### Computed volume per atom and density for crystals that contain selenium

This table gives the volume per atom and density of 9 crystals that contain selenium. All values were calculated with r2SCAN using VASP 6.6.1.

| crystal | volume per atom (Å³) | density (g/cm³) |
|---|---|---|
| Na6ZnSe4 (P6_3mc) | 24.1 | 3.250 |
| Cu2GeSe3 (Cc) | 21.6 | 5.606 |
| MgZnCd2Se4 (Amm2) | 26.6 | 4.925 |
| Mg5Te2Se2S (Imm2) | 28.2 | 3.342 |
| CdHg3Te3Se (Cm) | 33.9 | 7.190 |
| RhIrSb2Se2 (P2_1) | 20.1 | 9.581 |
| Cd3HgPb2Te4Se2 (Cm) | 33.4 | 6.712 |
| Na3Ag5Se4 (P-43m) | 22.5 | 5.676 |
| TaCu3Se4 (I-42m) | 21.8 | 6.543 |

Within this set, the volume per atom and the density vary without any evident connection. Mean atomic mass in u, divided by volume per atom in Å³ and multiplied by 1.6605, gives the density in g/cm³. I find a mean volume per atom of 31.8 Å³ for the 3 crystals that contain tellurium, and 22.8 Å³ for the rest.